The volume per atom and band gap shown for these 9 crystals of space group C2 that contain arsenic are calculated values, obtained with PBEsol in VASP 6.6.1.

```
crystal         volume per atom (Å³)  band gap (eV)
Al5As2P3                        21.4           1.37
In5As2P3                        26.5           0.17
In5Sb2As3                       30.7           0.00
AlGaAsP                         21.5           1.13
Sc2In2As3F3                     21.5           0.17
B5As2P3                         12.3           1.07
Ga5As2P3                        21.1           1.25
Mg2Hg2GePb3As8                  28.2           0.00
Al2GaIn3Sb4As2                  23.4           0.00
```

No simple trend in band gap appears down the group: B5As2P3 1.07 eV, Al5As2P3 1.37 eV, Ga5As2P3 1.25 eV, In5As2P3 0.17 eV. In most rows, volume per atom and band gap pull in opposite directions: a larger volume per atom usually comes with a smaller band gap.

Al5As2P3 and B5As2P3 do not fit the pattern. The volume per atom of Al5As2P3, 21.4 Å³, is larger than that of B5As2P3, 12.3 Å³, but its band gap is larger: 1.37 eV versus 1.07 eV. A mean band gap of 1.00 eV for the 5 crystals that contain phosphorus stands against 0.04 eV for all the others.